Density, volume per atom and formation energy of crystals that contain platinum

We use VASP 6.6.1 with PBEsol to calculate the density, volume per atom and formation energy of 13 crystals that contain platinum. The table shows the results. The mean atomic mass does not come from the calculations. It follows directly from the chemical formula.

```
crystal      structure  density (g/cm³)  mean atomic mass (u)  volume per atom (Å³)  formation energy (eV/atom)
CaCdPt2        Heusler             12.3                 135.7                  18.3                     −0.4869
Cd3Pt3Ge2         Pmm2             12.3                 133.5                  18.0                     −0.1011
NiPt           WC type             16.1                 126.9                  13.1                     −0.0075
Co2Pt2SnSb         R3m             11.4                 124.7                  18.2                      0.0121
Mg2HgPt       P6_3/mmc              9.5                 111.1                  19.4                     −0.4182
PtMo6Si           Pm-3             11.2                  99.9                  14.8                     −0.2679
ZrPtSn2Se8        C2/m              6.3                  96.3                  25.2                     −0.5505
Pd6Pt2Si7Ge         Pm              9.1                  81.1                  14.8                     −0.6391
Ba4PtO6           R-3c              7.3                  76.4                  17.3                     −2.2013
MnNi6Pt         P4/mmm             11.1                  75.3                  11.2                     −0.0569
Fe2CoNi4Pt        Pmm2             11.1                  75.1                  11.3                     −0.0997
CoPtB2          Pmn2_1             12.3                  68.9                   9.3                     −0.2217
CoNi6PtSi8          Pm              7.1                  51.9                  12.2                     −0.6198
```

At 16.1 g/cm³, the density of NiPt is the highest density in the table. The lowest density belongs to ZrPtSn2Se8, with 6.3 g/cm³. Crystals with a higher formation energy tend to have a higher density as well. The trend breaks for MnNi6Pt and CaCdPt2. Although the formation energy of MnNi6Pt is higher (−0.0569 eV/atom, compared with −0.4869 eV/atom for CaCdPt2), the density of MnNi6Pt is lower (11.1 g/cm³, compared with 12.3 g/cm³).